### Overview of lattice parameter b, band gap and lattice parameter c in crystals of space group Cmm2 that contain nitrogen

Below are the lattice parameter b, band gap and lattice parameter c of 6 crystals of space group Cmm2 that contain nitrogen. All values were calculated with PBE+D3(BJ) using GPAW.

```
crystal     b (Å)  band gap (eV)  c (Å)
B2PN         7.05          0.554  5.033
B2SbN        7.16          0.000  5.667
B2AsN        7.23          0.168  5.190
Ti3SnN4Cl4   7.94          1.269  7.846
ZrTi3N4Cl4   7.95          0.835  7.822
HfTi3N4Cl4   7.97          0.823  7.808
```

With 1.269 eV, Ti3SnN4Cl4 has the largest band gap listed, while B2SbN has the smallest at 0.000 eV. Band gap and lattice parameter c tend to rise together here: a larger lattice parameter c mostly comes with a larger band gap.

Compared with B2PN, B2SbN has the larger lattice parameter c (5.667 Å against 5.033 Å), yet its band gap, at 0.000 eV against 0.554 eV, is smaller. A mean band gap of 0.976 eV is found for the 3 crystals that contain chlorine, against 0.241 eV for the others.